Elastic constant C33, volume per atom and maximum zone-centre phonon frequency without LO shift of crystals of space group I4/mmm, calculated values

The table below gives the elastic constant C33, volume per atom and maximum zone-centre phonon frequency without LO shift of 15 crystals of space group I4/mmm, all calculated with SevenNet-l3i5 in SevenNet.

\begin{tabular}{lrrr}
\hline
crystal & C33 (GPa) & volume per atom (Å³) & max. phonon at Γ, no LO shift (cm⁻¹) \\
\hline
K5Br4Cl & 29.0 & 36.8 & 148.34 \\
BaYAs & 94.6 & 29.3 & 165.80 \\
Al10CuPt4 & 132.0 & 17.3 & 256.91 \\
Eu3In2O5F2 & 152.3 & 15.9 & 649.89 \\
Al3Mo & 197.7 & 15.2 & 327.79 \\
Sr2AgO4 & 216.1 & 15.2 & 559.54 \\
TaAl2Ni & 201.0 & 15.1 & 360.36 \\
Co2Pt3Si10 & 178.5 & 14.7 & 390.59 \\
La2CoO4 & 201.0 & 13.9 & 577.03 \\
Y2ScInN4 & 246.4 & 13.7 & 500.55 \\
YSc2InN4 & 310.5 & 12.8 & 538.43 \\
Co4Cu3Ag & 244.8 & 12.3 & 301.57 \\
CoCu2 & 295.8 & 11.6 & 307.89 \\
AlNi7 & 250.2 & 11.0 & 311.74 \\
CoNi3 & 320.3 & 10.8 & 318.53 \\
\hline
\end{tabular}

The elastic constant C33 ranges from 29.0 GPa for K5Br4Cl to 320.3 GPa for CoNi3. In most cases, the crystal with the larger volume per atom has the lower elastic constant C33. An exception is Sr2AgO4: its volume per atom is larger than that of Co2Pt3Si10 (15.2 Å³ against 14.7 Å³), yet its elastic constant C33 is higher (216.1 GPa against 178.5 GPa).